### Computed density, elastic constant C11, Young's modulus and minimum optical phonon frequency of crystals of space group I4_1/a

Here 8 crystals of space group I4_1/a appear with their density, elastic constant C11, Young's modulus and minimum optical phonon frequency, each computed with MACE-MPA-0 using MACE 0.3.16.

<table>
<tr><th>crystal</th><th>density (g/cm³)</th><th>C11 (GPa)</th><th>Young's modulus (GPa)</th><th>min. optical phonon at Γ (cm⁻¹)</th></tr>
<tr><td>ZrCo2H4</td><td>6.7</td><td>254.00</td><td>173.4</td><td>90</td></tr>
<tr><td>ZrNb2H4</td><td>6.8</td><td>266.00</td><td>172.9</td><td>119</td></tr>
<tr><td>ScAsO4</td><td>4.7</td><td>303.80</td><td>153.5</td><td>163</td></tr>
<tr><td>CeAsO4</td><td>5.8</td><td>191.45</td><td>116.6</td><td>98</td></tr>
<tr><td>Au2PbO4</td><td>10.8</td><td>97.21</td><td>83.9</td><td>51</td></tr>
<tr><td>K2Si2O5</td><td>2.3</td><td>115.53</td><td>69.7</td><td>−47</td></tr>
<tr><td>SrWS4</td><td>4.2</td><td>61.93</td><td>40.8</td><td>53</td></tr>
<tr><td>In4Au</td><td>8.5</td><td>55.95</td><td>23.6</td><td>37</td></tr>
</table>

Of all entries, Au2PbO4 reaches the highest density (10.8 g/cm³), while K2Si2O5 stays at the lowest (2.3 g/cm³). The table reveals no clear link between the density and the elastic constant C11. Read each negative frequency in the table as an imaginary one. An imaginary mode means the structure does not hold in this form.